Volume per atom and effective electron mass for crystals that contain iodine

For 17 crystals that contain iodine, VASP 6.6.1 calculations at the rev-vdW-DF2 level give the volume per atom and effective electron mass shown below.

```
crystal,volume per atom (Å³),electron mass (mₑ)
BiIO (P4/nmm),24.7,0.264
PbI2 (Cmce),43.3,0.324
SnPbI4 (R-3m),41.7,0.326
PbI2 (R-3m),42.7,0.330
BiSbS2I2 (Pmn2_1),30.2,0.333
K2CdI2F2 (P4/mmm),30.5,0.356
SI2 (rutile),37.0,0.377
TeI2 (rutile),47.2,0.421
SeI2 (rutile),40.7,0.424
Be2IBr3 (Cm),28.3,0.486
Ba3SnI8 (P3m1),48.1,0.502
MgZn3I8 (P-3m1),32.5,0.503
MgZnI4 (P2/m),33.1,0.508
GePbI2Cl2 (R-3m),33.2,0.595
MgPbI4 (R-3m),37.4,0.680
SnPbI6 (R3),41.4,0.867
NiSnI6 (R3),35.3,0.938
```

The largest effective electron mass belongs to NiSnI6 (0.938 mₑ), the smallest to BiIO (0.264 mₑ). The effective electron mass does not follow the volume per atom in any clear way. The 4 entries that contain tin average 0.658 mₑ in effective electron mass, against 0.431 mₑ for all other entries. In the series SI2 0.377 mₑ, SeI2 0.424 mₑ, TeI2 0.421 mₑ, one element moves down its group, but the effective electron mass neither rises nor falls all the way.